### Results for crystals of two elements: minimum direct gaps

For 8 crystals of two elements, the table gives the minimum direct gaps as we calculate them with TASK, using VASP 6.6.1. The crystal structures come from an earlier relaxation with r2SCAN. The mean atomic mass does not come from the calculations: it follows from the formula.

\begin{tabular}{lrrr}
\hline
crystal & structure & mean atomic mass (u) & minimum direct gap (eV) \\
\hline
InSb & wurtzite & 118 & 0.299 \\
SnO2 & rutile & 50 & 2.602 \\
HgO2 & Pa-3 & 78 & 0.200 \\
BaSi2 & P4\_332 & 64 & 0.503 \\
AlAs & P4\_2/mnm & 51 & 2.821 \\
GaSb & zinc blende & 96 & 0.722 \\
Ga2S3 & Imm2 & 47 & 3.004 \\
InAs & wurtzite & 95 & 0.607 \\
\hline
\end{tabular}

Ga2S3 has the largest minimum direct gap in the table, 3.004 eV, and HgO2 has the smallest minimum direct gap, 0.200 eV. In most cases, a larger minimum direct gap goes with a lower mean atomic mass. GaSb and HgO2 go against this tendency: GaSb has the larger minimum direct gap (0.722 eV against 0.200 eV), yet its mean atomic mass is higher, 96 u against 78 u.